**Density of states near the Fermi level and maximum atomic spin moment for a set of crystals of four elements**

For this exercise we computed the density of states near the Fermi level and maximum atomic spin moment of 8 crystals of four elements with LDA (VWN), using FLEUR, and collected the results in the following table. The structures entering these calculations come from an earlier relaxation with LDA.

| crystal | structure | DOS within 0.2 eV of the Fermi level (states/eV per atom) | max. spin moment of an atom (μB) |
|---|---|---|---|
| Mn2Co4SiSb | R-3m | 0.75 | 2.9 |
| Mn2Co4GeSb | R-3m | 0.61 | 3.0 |
| VMn2AuO4 | Pmmm | 0.51 | 4.1 |
| Sr2RuSnO6 | I4/m | 0.50 | 1.2 |
| Mn2NiAuO4 | Pmmm | 0.50 | 4.0 |
| Mn2CoAuO4 | Pmmm | 0.41 | 4.0 |
| Sr2RuPbO6 | I4/m | 0.32 | 1.3 |
| TiMn2AuO4 | Pmmm | 0.23 | 4.2 |

For this set of crystals, the maximum atomic spin moment neither rises nor falls in any recognisable way with the density of states near the Fermi level.

Whether all of these crystals can be made is not something these calculations reveal, and some exist only on paper.